### Calculated electron affinity, minimum direct gap and ionisation energy of films that contain indium

Below are electron affinity, minimum direct gap and ionisation energy for 13 films that contain indium, as obtained from calculations with HSE06 in VASP. Structures used here come from an earlier relaxation with PBE.

| crystal | crystal structure | film | electron affinity (eV) | minimum direct gap (eV) | ionisation energy (eV) |
|---|---|---|---|---|---|
| In2Ge2O7(110) | C2/m | 5.3 Å | 5.453 | 3.3 | 8.7 |
| InN(110) | zinc blende | 10.7 Å | 4.818 | 1.0 | 5.8 |
| Ga2In2AsPN2(11-20) | – | 8 Å, P at the surface | 4.443 | 1.2 | 5.6 |
| GaInP2(11-20) | P3m1 | 6.1 Å | 4.157 | 2.1 | 5.9 |
| CuInS2(110) | I-42d | 5.9 Å | 3.985 | 2.0 | 6.0 |
| Ga2In2AsP3(11-20) | R3m | 10.2 Å | 3.892 | 1.8 | 5.5 |
| In3As2P(11-20) | P3m1 | 8.6 Å | 3.861 | 1.6 | 5.4 |
| GaInSbAs(11-20) | P3m1 | 8.7 Å | 3.724 | 1.5 | 5.3 |
| LiInTe2(110) | I-42d | 6.9 Å | 3.599 | 2.4 | 6.0 |
| AlInP2(11-20) | R3m | 4.0 Å | 3.398 | 2.9 | 6.2 |
| In2SbAs(11-20) | P3m1 | 4.5 Å | 3.345 | 2.2 | 5.5 |
| InAs(110) | zinc blende | 4.4 Å | 3.303 | 2.2 | 5.5 |
| Na2InCuP2(001) | P-4m2 | 7.1 Å | 1.705 | 0.8 | 2.5 |

The largest minimum direct gap in the table belongs to In2Ge2O7(110) (3.3 eV), the smallest to Na2InCuP2(001) (0.8 eV). Where the ionisation energy is higher, the minimum direct gap is usually larger too. Compared with Ga2In2AsP3(11-20), InN(110) has a higher ionisation energy (5.8 eV against 5.5 eV) but a smaller minimum direct gap (1.0 eV against 1.8 eV), contrary to the tendency.